**Table of maximum gap near the Fermi level, change in volume per atom, distance to the site's neighbours and maximum atomic spin moment for point defects in crystals that contain indium**

Calculations with r2SCAN in VASP supplied the maximum gap near the Fermi level, change in volume per atom, distance to the site's neighbours and maximum atomic spin moment shown below for 6 point defects in crystals that contain indium.

```
crystal,crystal structure,defect,max. gap near the Fermi level (eV),change in volume (%),mean distance to neighbours (Å),max. spin moment of an atom (μB)
In2O3,R-3c,12.5% Cd,1.4,1.070,2.2805,0.15
Al2GaInN4,I-4,"Hg-doped, cell of 32 atoms",1.1,3.248,2.2214,0.16
AlGaIn2N4,I-4,25% Cd,0.9,0.760,2.2468,0.23
InAlN2,R3m,"C-doped, cell of 28 atoms",0.8,0.707,2.0724,0.25
AlInO3,R32,"N-doped, cell of 40 atoms",1.4,0.533,2.0590,0.54
Al2GaInS6,R3,"Cd-doped, cell of 30 atoms",1.8,2.699,2.6576,0.08
```

The distance to the site's neighbours is largest for Cd-doped Al2GaInS6 and smallest for N-doped AlInO3, the two values being 2.6576 Å and 2.0590 Å. On the whole, the distance to the site's neighbours is smaller where the maximum atomic spin moment is larger. The tendency does not hold for AlGaIn2N4 with 25% Cd and Hg-doped Al2GaInN4. With a maximum atomic spin moment of 0.23 μB, AlGaIn2N4 with 25% Cd exceeds Hg-doped Al2GaInN4 (0.16 μB), while its distance to the site's neighbours of 2.2468 Å is larger than the 2.2214 Å of Hg-doped Al2GaInN4. A mean distance to the site's neighbours of 2.3753 Å is found for the 3 crystals that contain gallium, and one of 2.1373 Å for the remainder.